Results for crystals of three elements: Grüneisen parameter, volume per atom and bulk modulus

Each of the 11 crystals of three elements in the table has been treated with PET-OMAD-S in UPET, and the Grüneisen parameter, volume per atom and bulk modulus given there are the results of these calculations.

```
crystal,Grüneisen parameter at 300 K,volume per atom (Å³),bulk modulus (GPa)
MgCd3Te4 (Cm),0.413,34.04,38.5
Al3BAs4 (R3m),0.587,20.60,76.6
ZrSnS4 (I-4),0.646,28.28,11.1
Zn4S3O (P-43m),0.759,17.12,88.4
GaB3As4 (P-43m),0.794,15.70,111.4
Y3InC (Pm-3m),0.958,23.03,78.7
Si3SnO8 (Cmmm),1.296,8.87,257.0
HfNiSn (half-Heusler),1.457,18.39,122.7
LiAl2Ru (Heusler),1.565,13.31,117.7
LuOF (R-3m),1.582,12.70,132.9
KNbO2 (P6_3/mmc),1.588,12.43,142.5
```

Broadly speaking, bulk modulus and volume per atom move in opposite directions: the crystals whose bulk modulus is higher mostly show a smaller volume per atom. The tendency is not without exceptions. Thus HfNiSn has a higher bulk modulus than GaB3As4 (122.7 GPa against 111.4 GPa), yet its volume per atom is larger: 18.39 Å³ compared with 15.70 Å³.

Splitting the table, one finds a mean bulk modulus of 155.2 GPa among the 4 crystals that contain oxygen and of 79.5 GPa among the others. No crystal in the table exceeds Si3SnO8 in bulk modulus (257.0 GPa), and none falls below ZrSnS4 (11.1 GPa).